## Table of densities of states near the Fermi level for crystals that contain aluminium

This entry lists 18 crystals that contain aluminium together with their densities of states near the Fermi level, which I obtained from LDA calculations in SIESTA 5.4.2. Before these calculations I relaxed the structures with PBE. The column with mean atomic mass is taken from the formula, not from any calculation.

| crystal | structure | DOS within 0.2 eV of the Fermi level (states/eV per atom) | mean atomic mass (u) |
|---|---|---|---|
| Al6Co | Immm | 0.337 | 31.55 |
| Al5Co | P4/mmm | 0.446 | 32.31 |
| TiCrAlC | P6_3mc | 0.571 | 34.71 |
| SrAl2SnO6 | P4/mmm | 0.303 | 35.63 |
| Ti2NbAl5 | Pmm2 | 0.505 | 40.44 |
| BaAl4Si3 | P4/mmm | 0.395 | 41.19 |
| AlCu | P3m1 | 0.294 | 45.26 |
| NbCrAlC | P6_3mc | 0.565 | 45.97 |
| Ca2AlAuO4 | P4/mmm | 0.194 | 46.01 |
| Al3FeCo4 | Im-3m | 0.441 | 46.57 |
| AlNi4Si | P-6m2 | 0.540 | 48.31 |
| Zn2AlNi3 | P4/mmm | 0.496 | 55.64 |
| Al3Ru2 | I4/mmm | 0.270 | 56.62 |
| Al3NiAg2 | P4/mmm | 0.303 | 59.23 |
| ScZnAlPd | F-43m | 0.433 | 60.93 |
| AlRh | P3m1 | 0.608 | 64.95 |
| AlPbO2 | P6_3/mmc | 0.265 | 66.55 |
| Hf2AlNi2 | P4/mbm | 0.668 | 100.27 |

As far as I can tell, the mean atomic mass and the density of states near the Fermi level vary independently in this table. The highest density of states near the Fermi level here belongs to Hf2AlNi2, at 0.668 states/eV per atom. At the other end is Ca2AlAuO4, with 0.194 states/eV per atom. AlCu and NbCrAlC have nearly the same mean atomic mass (45.26 u and 45.97 u), but clearly different values of density of states near the Fermi level: 0.294 states/eV per atom and 0.565 states/eV per atom. The 3 crystals that contain oxygen have a mean density of states near the Fermi level of 0.254 states/eV per atom, the others one of 0.458 states/eV per atom.